Calculated longitudinal speed of sound, minimum optical phonon frequency and bulk modulus for crystals that contain tantalum

MACE-MPA-0 calculations in MACE supplied the longitudinal speed of sound, minimum optical phonon frequency and bulk modulus of the 9 crystals that contain tantalum in the following table.

| crystal | structure | longitudinal speed of sound (km/s) | min. optical phonon at Γ (cm⁻¹) | bulk modulus (GPa) |
|---|---|---|---|---|
| TaMo3N4 | P-6m2 | 7.73 | 92.9 | 391.6 |
| TaNbP2 | C2/m | 5.21 | −86.1 | 147.3 |
| TaAl2Ir | I-4m2 | 4.99 | 87.5 | 210.2 |
| CaTaO3 | cubic perovskite | 6.26 | −125.2 | 193.6 |
| Ta2S5 | C2/m | 3.54 | −67.0 | 31.8 |
| TaNb2CN2 | C2/m | 6.56 | −101.2 | 332.2 |
| ZrTaNbRu3 | P4mm | 4.84 | 56.0 | 194.8 |
| TiTaRu2 | Heusler | 5.03 | 145.2 | 220.2 |
| HfTaC2 | P2/m | 6.89 | 102.0 | 334.5 |

The bulk modulus and the longitudinal speed of sound broadly go together: crystals whose bulk modulus is higher mostly have a higher longitudinal speed of sound. TaAl2Ir and TaNbP2 do not fit the pattern. With 210.2 GPa, TaAl2Ir has a higher bulk modulus than TaNbP2 with 147.3 GPa, yet the longitudinal speed of sound of TaAl2Ir (4.99 km/s) is lower than that of TaNbP2 (5.21 km/s). TaMo3N4 shows the highest bulk modulus in the table (391.6 GPa), Ta2S5 the lowest (31.8 GPa).

Negative values in the list of phonon frequencies stand for imaginary frequencies. A structure showing one or more of these is not stable in the present form.